Comparing crystals of three elements by densities of states near the Fermi level

Below you will find 8 crystals of three elements. Their densities of states near the Fermi level were calculated with PBE, and FLEUR MaX-R8.1 was the program used. For the geometry, the structures were taken as relaxed earlier with r2SCAN. Strictly speaking, the mean atomic mass is not a result of these calculations but a value that follows from the formula.

```json
[
  {"crystal": "ScZn2Ru", "structure": "Heusler", "DOS within 0.2 eV of the Fermi level (states/eV per atom)": 1.1, "mean atomic mass (u)": 69},
  {"crystal": "TiNbMo4", "structure": "P2/m", "DOS within 0.2 eV of the Fermi level (states/eV per atom)": 0.8, "mean atomic mass (u)": 87},
  {"crystal": "NbMo3N4", "structure": "P2/m", "DOS within 0.2 eV of the Fermi level (states/eV per atom)": 0.5, "mean atomic mass (u)": 55},
  {"crystal": "ZrMo3N4", "structure": "P2/m", "DOS within 0.2 eV of the Fermi level (states/eV per atom)": 0.5, "mean atomic mass (u)": 54},
  {"crystal": "HfMo3N4", "structure": "P2/m", "DOS within 0.2 eV of the Fermi level (states/eV per atom)": 0.4, "mean atomic mass (u)": 65},
  {"crystal": "TiMo3N4", "structure": "P2/m", "DOS within 0.2 eV of the Fermi level (states/eV per atom)": 0.4, "mean atomic mass (u)": 49},
  {"crystal": "LiHg2Si2", "structure": "P4/mbm", "DOS within 0.2 eV of the Fermi level (states/eV per atom)": 0.4, "mean atomic mass (u)": 93},
  {"crystal": "AlCu2Ag2", "structure": "Immm", "DOS within 0.2 eV of the Fermi level (states/eV per atom)": 0.3, "mean atomic mass (u)": 74}
]
```

The highest density of states near the Fermi level belongs to ScZn2Ru, at 1.1 states/eV per atom. At the other end sits AlCu2Ag2, whose density of states near the Fermi level of 0.3 states/eV per atom is the lowest in the table. It is worth checking whether mean atomic mass and density of states near the Fermi level are related. For these crystals, no clear link can be seen. Here is a series in which only one element moves down its group: TiMo3N4 0.4 states/eV per atom, ZrMo3N4 0.5 states/eV per atom, HfMo3N4 0.4 states/eV per atom. The density of states near the Fermi level neither rises nor falls all the way through.